Using Quantum ESPRESSO with LDA, the ionisation energy, electron affinity and minimum direct gap were calculated for 9 sheets that contain chlorine, and the results are collected in the table below. Before these calculations, the crystal structures were relaxed with PBE+D3(BJ), which is another method.

```
crystal	form	ionisation energy (eV)	electron affinity (eV)	minimum direct gap (eV)
AlClO	2 layers	8.016	2.45	5.8
CaMgCl4	2 layers	8.252	3.24	5.1
HfNCl	2 layers	6.407	4.26	2.1
YScCl6	single layer	8.396	4.39	4.0
CdCl2	single layer	8.129	4.44	3.7
HfCdCl6	single layer	8.131	4.62	3.6
ZrHfN2Cl2	single layer	6.923	4.86	2.2
ZrNCl	2 layers	6.836	5.04	2.1
PdPtCl4	2 layers	6.528	5.51	1.0
```

The minimum direct gap ranges from 1.0 eV for PdPtCl4 up to 5.8 eV for AlClO. Crystals with a larger minimum direct gap mostly have a smaller electron affinity, although this is a tendency and not a strict rule. HfCdCl6 and HfNCl go against this tendency. HfCdCl6 has the larger minimum direct gap of the two (3.6 eV against 2.1 eV), but its electron affinity (4.62 eV) is larger than that of HfNCl (4.26 eV). For the crystals that contain nitrogen, 3 in total, the mean minimum direct gap is 2.1 eV. For the rest it is 3.9 eV.